**Overview of crystals that contain copper with calculated minimum optical phonon frequency, density of states near the Fermi level and elastic constant C11**

This table gives calculated values, not measured ones: the minimum optical phonon frequency, density of states near the Fermi level and elastic constant C11 of 8 crystals that contain copper, obtained with LDA in CP2K.

| crystal | structure | min. optical phonon at Γ (cm⁻¹) | DOS within 0.2 eV of the Fermi level (states/eV per atom) | C11 (GPa) |
|---|---|---|---|---|
| AlCuAg | P3m1 | 86.4 | 0.29 | 184.7 |
| AlNiCu | P3m1 | 113.5 | 0.51 | 253.6 |
| YCu2Pb | Heusler | 110.9 | 0.31 | 126.7 |
| GaCuO2 | P4mm | 103.0 | 0.34 | 136.0 |
| NiCu2Hg | P4/mmm | 106.6 | 0.30 | 227.3 |
| Al3CoCu | P3m1 | 186.9 | 0.27 | 258.6 |
| Cu2AgSn | P-6m2 | 89.4 | 0.40 | 109.7 |
| Cu2C | antifluorite | 225.1 | 0.47 | 392.4 |

Cu2C has the highest elastic constant C11 in the table, at 392.4 GPa, and Cu2AgSn the lowest, at 109.7 GPa. Crystals with a higher elastic constant C11 mostly have a higher minimum optical phonon frequency as well. The tendency does not hold between AlCuAg and YCu2Pb: the elastic constant C11 is 184.7 GPa for AlCuAg and 126.7 GPa for YCu2Pb, but the minimum optical phonon frequency is 86.4 cm⁻¹ for AlCuAg and 110.9 cm⁻¹ for YCu2Pb, so AlCuAg has the lower minimum optical phonon frequency.